Results for crystals of three elements: density and volume per atom

The table lists the density and volume per atom of 13 crystals of three elements, calculated with LDA in the unnamed plane-wave code. The column for the mean atomic mass is derived from the chemical formula of each crystal.

```
crystal                density (g/cm³)  mean atomic mass (u)  volume per atom (Å³)
Sc3InN4 (Pm-3m)                   5.65                 38.21                11.231
LaIO (P4/nmm)                     6.34                 93.94                24.599
MgSnO2 (Imma)                     4.60                 43.75                15.796
CoP6Te2 (P-62m)                   4.91                 55.55                18.773
Hf2Se3S (P3m1)                    7.66                104.33                22.627
ScAlN2 (R-3m)                     4.37                 24.99                 9.488
GaNiAs (half-Heusler)             7.65                 67.78                14.713
SiGeO4 (Cmmm)                     5.43                 27.45                 8.388
CoAgO2 (R-3m)                     8.23                 49.70                10.033
NbSbSe4 (Cmmm)                    5.74                 88.43                25.594
ZrVS4 (P-6m2)                     4.09                 45.07                18.308
Si4Ge2C (Cm)                      3.74                 38.52                17.086
BaPbO3 (Imma)                     8.59                 78.51                15.177
```

Of all entries, NbSbSe4 has the largest volume per atom, at 25.594 Å³, and SiGeO4 the smallest, at 8.388 Å³. The volume per atom and the mean atomic mass largely increase together: the higher the mean atomic mass, the larger the volume per atom in most cases. Against this tendency, the volume per atom of GaNiAs (14.713 Å³) is smaller than that of ZrVS4 (18.308 Å³), even though the mean atomic mass of GaNiAs (67.78 u) is higher than that of ZrVS4 (45.07 u).

LDA usually gives volumes slightly smaller than measured, and so densities slightly too high.